**Results for crystals of space group C222 that contain oxygen: density, lattice parameter b and lattice parameter a**

The 13 crystals of space group C222 that contain oxygen in the following table were each treated with rigid-ion Morse in LAMMPS 22 Jul 2025, and the table shows the calculated density, lattice parameter b and lattice parameter a. Bear in mind that these calculations say nothing about whether every crystal here can be synthesised. Some are known only as computed structures.

| crystal | density (g/cm³) | b (Å) | a (Å) |
|---|---|---|---|
| Ge3SnO8 | 5.878 | 9.5299 | 5.248 |
| TiSn3O8 | 5.768 | 9.9525 | 5.546 |
| ZrGe3O8 | 5.382 | 9.6843 | 5.281 |
| MgZn5O6 | 5.275 | 13.6305 | 4.545 |
| MgZn2O3 | 4.760 | 13.6626 | 4.556 |
| Ti3SiO8 | 3.837 | 9.6041 | 5.196 |
| ZrGe2O6 | 3.033 | 10.4442 | 5.468 |
| Si4GeSnO12 | 2.895 | 9.4110 | 5.119 |
| Ti4GeSnO12 | 2.715 | 9.8178 | 5.650 |
| ZrSi4GeO12 | 2.665 | 9.4810 | 5.130 |
| ZrSi2O6 | 2.532 | 10.2004 | 5.138 |
| Zr2TiO6 | 2.441 | 10.2537 | 6.343 |
| ZrTi2O6 | 2.397 | 10.5767 | 5.669 |

No clear trend links the density to the lattice parameter b in these results. Of the crystals in the table, MgZn2O3 has the largest lattice parameter b (13.6626 Å) and Si4GeSnO12 the smallest lattice parameter b (9.4110 Å). The 6 crystals that contain germanium have a mean lattice parameter b of 9.7280 Å, compared with 11.1258 Å for the others.